**Crystals of space group Pmmm: lattice parameter b and lattice parameter a**

The table lists 11 crystals of space group Pmmm with their lattice parameter b and lattice parameter a. All values were calculated with optB88-vdW in VASP.

```
crystal,b (Å),a (Å)
Al4CoNi2Ir,5.8071,2.921
Al4CoNi2Cu,5.7709,2.870
ZrTaSiGe,4.9207,3.780
Cu3GeTe,4.8260,4.194
Cu3SiTe,4.5525,2.893
TiTaW2,4.5134,3.192
TaVW2,4.4772,3.170
ZnSnB4,3.9301,3.114
AlCuAgPt,3.8890,3.623
Cu3TeC,3.8377,3.115
FeNiPt2,3.6845,2.718
```

The largest value of the lattice parameter a is 4.194 Å, for Cu3GeTe. The smallest is 2.718 Å, for FeNiPt2. These data show no clear dependence of the lattice parameter a on the lattice parameter b. The 3 crystals that contain nickel have a mean lattice parameter a of 2.836 Å. The other crystals have a mean of 3.385 Å.